**Calculated density of states near the Fermi level and work function of films with (101) faces**

Table 1 gives calculated values of density of states near the Fermi level and work function for 10 films with (101) faces. The calculations used LDA and were run in SIESTA. The atomic positions and cell shapes had been optimised with PBEsol in advance.

| crystal | crystal structure | film | DOS within 0.2 eV of the Fermi level (states/eV per atom) | work function (eV) |
|---|---|---|---|---|
| NiRuSi4(101) | – | 13 Å, Si at the surface | 0.3 | 5.112 |
| PdPt(101) | P4/mmm | 6.7 Å | 2.2 | 5.814 |
| W2B(101) | I4/mcm | 9.0 Å | 0.6 | 4.378 |
| CoNiSi4(101) | P4/mmm | 9.2 Å | 0.2 | 5.130 |
| Zr2Si(101) | I4/mcm | 4.1 Å | 1.1 | 3.253 |
| TiSb2(101) | I4/mcm | 10.8 Å | 0.6 | 4.320 |
| WSi2(101) | I4/mmm | 11.9 Å | 0.4 | 5.135 |
| Co2B(101) | I4/mcm | 7.9 Å | 1.3 | 4.804 |
| Zr2Ir(101) | I4/mcm | 10.6 Å | 1.1 | 3.487 |
| TlNi2Se2(101) | I4/mmm | 7.3 Å | 1.0 | 4.906 |

The work function ranges from 3.253 eV for Zr2Si(101) to 5.814 eV for PdPt(101). Within this table, the density of states near the Fermi level and the work function show no evident correlation.